Here are 7 crystals of three elements, with their bulk modulus, Debye temperature and Young's modulus as calculated with MACE-MPA-0 using MACE 0.3.16.

| crystal | bulk modulus (GPa) | elastic Debye temperature (K) | Young's modulus (GPa) |
|---|---|---|---|
| Ta3Nb2C5 (Cm) | 311.61 | 411.93 | 238 |
| NbRu4Mo (C2/m) | 309.69 | 314.37 | 163 |
| Zr2InN3 (Immm) | 198.95 | 458.94 | 203 |
| InAgPt6 (P4/mmm) | 181.61 | 232.05 | 149 |
| Ni2AgAu (P2/m) | 137.85 | 278.04 | 133 |
| NiPd3Ge4 (Cc) | 115.75 | 284.61 | 108 |
| AlGa4P5 (I-4) | 83.16 | 407.13 | 107 |

Ta3Nb2C5 tops the list for Young's modulus with 238 GPa, while AlGa4P5 comes last with 107 GPa. As a rule, Young's modulus and bulk modulus rise together in this table. Not every pair fits. With a Young's modulus of 203 GPa, Zr2InN3 is ahead of NbRu4Mo at 163 GPa, but its bulk modulus of 198.95 GPa is lower than the 309.69 GPa of NbRu4Mo.